Below are r2SCAN results for 12 crystals that contain platinum. The calculations were run in the unnamed code and give the shear modulus, elastic constant C44 and density of states near the Fermi level of each crystal.

```
crystal       structure  shear modulus (GPa)  C44 (GPa)  DOS within 0.2 eV of the Fermi level (states/eV per atom)
PtSn2          fluorite                   28       24.8                                                       0.32
LaPtSb            P-6m2                   31       35.1                                                       0.37
LuPtBi     half-Heusler                   46       47.4                                                       0.05
AuPt               R-3m                   47       27.5                                                       0.52
TiAlPt2            P4mm                   52       66.7                                                       0.44
AlCuPt             P3m1                   58       58.4                                                       0.42
Ti2NbPt         Heusler                   65       54.0                                                       1.02
ThPt2       cubic Laves                   72       83.1                                                       0.77
TiAl2Pt         Heusler                   73       92.2                                                       0.44
Al3CoNiPt          P4mm                   82      120.5                                                       0.44
ZrPt8            I4/mmm                   85      107.7                                                       0.88
CuPtIrRu           P4mm                  141      145.8                                                       0.67
```

Of all crystals listed, Ti2NbPt has the highest density of states near the Fermi level (1.02 states/eV per atom). LuPtBi has the lowest density of states near the Fermi level (0.05 states/eV per atom). Sorting by shear modulus roughly sorts the crystals by density of states near the Fermi level as well. Where the shear modulus is higher, the density of states near the Fermi level is usually higher. Compare Al3CoNiPt with Ti2NbPt. The shear modulus is 82 GPa for Al3CoNiPt and 65 GPa for Ti2NbPt. The density of states near the Fermi level, however, is 0.44 states/eV per atom for Al3CoNiPt and 1.02 states/eV per atom for Ti2NbPt, so that of Al3CoNiPt is lower.